Crystals of space group R3 that contain oxygen: formation energy and lattice parameter c

Let's look at 11 crystals of space group R3 that contain oxygen. We use CP2K 2026.2 with LDA to calculate their formation energy and lattice parameter c, and the table sums them up.

```
crystal,formation energy (eV/atom),c (Å)
CdBiO3,-1.09,14.58
ScAlBi2O6,-2.43,13.70
LaScAlBiO6,-3.08,13.51
AlGaO3,-2.68,13.36
TiCd2SnO6,-2.05,14.73
Al3GaO6,-3.07,13.00
Mg2TiSiO6,-3.10,13.46
ZrMn2SnO6,-2.29,14.11
ScGa2InO6,-2.45,13.79
Ag2BiPO6,-1.05,14.60
CaMgSn2O6,-2.38,14.37
```

Ag2BiPO6 has the highest formation energy in the table, -1.05 eV/atom, and Mg2TiSiO6 has the lowest, -3.10 eV/atom. Lattice parameter c and formation energy tend to move together here: a larger lattice parameter c usually comes with a higher formation energy. One exception shows up with LaScAlBiO6 and AlGaO3: LaScAlBiO6 has the larger lattice parameter c (13.51 Å against 13.36 Å), and still its formation energy is lower, -3.08 eV/atom against -2.68 eV/atom. The 4 crystals that contain aluminium have a mean formation energy of -2.81 eV/atom, and the others have one of -2.06 eV/atom.